The table lists outward shift of the neighbours, maximum shift of a host atom and defect formation energy for 9 gallium vacancies, all computed with rev-vdW-DF2 in VASP.

```
crystal      crystal structure                                                                  defect  mean outward shift of neighbours (Å)  max. shift of a host atom (Å)  defect formation energy (eV)
GaIn3Se2S2                 R3m  Ga vacancy, +2.4% biaxial strain in the (0001) plane, cell of 31 atoms                                 0.303                          1.229                           2.2
Ga4Se3S                   P3m1                              Ga vacancy (site 1 of 8), cell of 47 atoms                                -0.659                          2.234                           2.3
GaInSe2                   P3m1                              Ga vacancy (site 2 of 2), cell of 31 atoms                                -0.537                          1.135                           2.2
GaInS2                  P6_3mc                                            Ga vacancy, cell of 31 atoms                                -0.530                          1.175                           2.6
Ga8Te2Se3S3                 P1                              Ga vacancy (site 5 of 8), cell of 31 atoms                                -0.252                          1.204                           2.1
Ga3InS4                   P3m1                              Ga vacancy (site 2 of 3), cell of 31 atoms                                -0.011                          0.689                           3.3
Al2GaBN4                    Pm                                            Ga vacancy, cell of 31 atoms                                 0.097                          0.147                           6.3
Ga2TeSe                  P-6m2                    Ga vacancy (next to 1 Ga and 3 Se), cell of 31 atoms                                 0.067                          0.762                           2.4
GaBS2                    P-6m2                                            Ga vacancy, cell of 31 atoms                                 0.135                          1.175                           3.1
```

The maximum shift of a host atom and the defect formation energy tend to move in opposite directions: larger maximum shift of a host atom, lower defect formation energy. An exception: the Ga vacancy in Ga4Se3S has a larger maximum shift of a host atom than the Ga vacancy in Ga8Te2Se3S3 (2.234 Å, 1.204 Å), and still its defect formation energy is higher (2.3 eV, 2.1 eV). The Ga vacancy in Ga4Se3S tops the table in maximum shift of a host atom with 2.234 Å, while the Ga vacancy in Al2GaBN4 sits at the bottom with 0.147 Å. Defect energies here are for neutral defects, with atoms exchanged with the pure elements.